### Calculated net spin moments per atom for crystals of space group Cmmm that contain oxygen

For 7 crystals of space group Cmmm that contain oxygen, the net spin moments per atom given below were obtained from PBEsol calculations performed in SIESTA. The crystal structures had been relaxed beforehand with PBE. The mean atomic mass follows from the formula alone and was not calculated.

```
crystal     net moment per atom (μB)  mean atomic mass (u)
TiNbV2O8                        0.25                 30.89
TiNbO4                          0.05                 34.13
Sr3Ru2SnO9                      0.27                 48.51
TiVO4                           0.17                 27.13
TiV3O8                          0.25                 27.39
NbVO4                           0.31                 34.64
TaVO4                           0.33                 49.31
```

The net spin moment per atom of TaVO4, 0.33 μB, is the largest net spin moment per atom in the set. At the other end lies TiNbO4, with 0.05 μB. The data show a tendency for the mean atomic mass to be higher in crystals whose net spin moment per atom is larger. Comparing TiV3O8 with TiNbO4 gives a counterexample. The net spin moment per atom of TiV3O8 (0.25 μB) exceeds that of TiNbO4 (0.05 μB), while the mean atomic mass of TiV3O8 (27.39 u) is lower than that of TiNbO4 (34.13 u). Averaged over the 4 crystals that contain titanium, the net spin moment per atom is 0.18 μB. For the remaining crystals, the mean is 0.30 μB.